The table below lists the surface energy and density of states near the Fermi level of 13 films that contain iridium, calculated with PBE in Quantum ESPRESSO.

```json
[
  {"crystal": "Ni3Ir(11-20)", "crystal structure": "R-3m", "film": "5.2 Å", "surface energy (J/m²)": 2.4, "DOS within 0.2 eV of the Fermi level (states/eV per atom)": 2.13},
  {"crystal": "IrRu(11-20)", "crystal structure": "WC type", "film": "5.5 Å", "surface energy (J/m²)": 3.2, "DOS within 0.2 eV of the Fermi level (states/eV per atom)": 1.65},
  {"crystal": "NiIrRu2Ge2(001)", "crystal structure": "P-4m2", "film": "12.5 Å", "surface energy (J/m²)": 1.5, "DOS within 0.2 eV of the Fermi level (states/eV per atom)": 1.49},
  {"crystal": "IrMo(110)", "crystal structure": "Pmma", "film": "10.6 Å", "surface energy (J/m²)": 3.1, "DOS within 0.2 eV of the Fermi level (states/eV per atom)": 0.90},
  {"crystal": "RhIrO4(100)", "crystal structure": "Cmmm", "film": "9.6 Å", "surface energy (J/m²)": 1.6, "DOS within 0.2 eV of the Fermi level (states/eV per atom)": 0.73},
  {"crystal": "LaIr2Si2(100)", "crystal structure": "I4/mmm", "film": "6.2 Å", "surface energy (J/m²)": 1.7, "DOS within 0.2 eV of the Fermi level (states/eV per atom)": 0.62},
  {"crystal": "NiIrSi2(010)", "crystal structure": "Pmn2_1", "film": "10.5 Å", "surface energy (J/m²)": 2.4, "DOS within 0.2 eV of the Fermi level (states/eV per atom)": 0.59},
  {"crystal": "In2Ir(010)", "crystal structure": "Fddd", "film": "5.0 Å", "surface energy (J/m²)": 0.9, "DOS within 0.2 eV of the Fermi level (states/eV per atom)": 0.54},
  {"crystal": "IrSi(001)", "crystal structure": "Pnma", "film": "9.5 Å", "surface energy (J/m²)": 2.1, "DOS within 0.2 eV of the Fermi level (states/eV per atom)": 0.53},
  {"crystal": "ZnIr2Si2(0001)", "crystal structure": "P-3m1", "film": "16.5 Å", "surface energy (J/m²)": 1.3, "DOS within 0.2 eV of the Fermi level (states/eV per atom)": 0.35},
  {"crystal": "Al3Ir(11-20)", "crystal structure": "P6_3/mmc", "film": "6.4 Å", "surface energy (J/m²)": 1.3, "DOS within 0.2 eV of the Fermi level (states/eV per atom)": 0.35},
  {"crystal": "CoNiIrSi6(100)", "crystal structure": "I4mm", "film": "7.7 Å", "surface energy (J/m²)": 1.3, "DOS within 0.2 eV of the Fermi level (states/eV per atom)": 0.33},
  {"crystal": "Ir2SiGe(100)", "crystal structure": "P2_1", "film": "14.5 Å", "surface energy (J/m²)": 1.0, "DOS within 0.2 eV of the Fermi level (states/eV per atom)": 0.32}
]
```

The crystals Ni3Ir(11-20) and Ir2SiGe(100) mark the two ends of the range in density of states near the Fermi level, with 2.13 states/eV per atom and 0.32 states/eV per atom, respectively. As a rule, though not without exceptions, a higher density of states near the Fermi level is accompanied by a higher surface energy. The trend does not hold for all pairs. The density of states near the Fermi level of NiIrRu2Ge2(001) is higher than that of NiIrSi2(010) (1.49 states/eV per atom against 0.59 states/eV per atom), but its surface energy is lower (1.5 J/m² against 2.4 J/m²).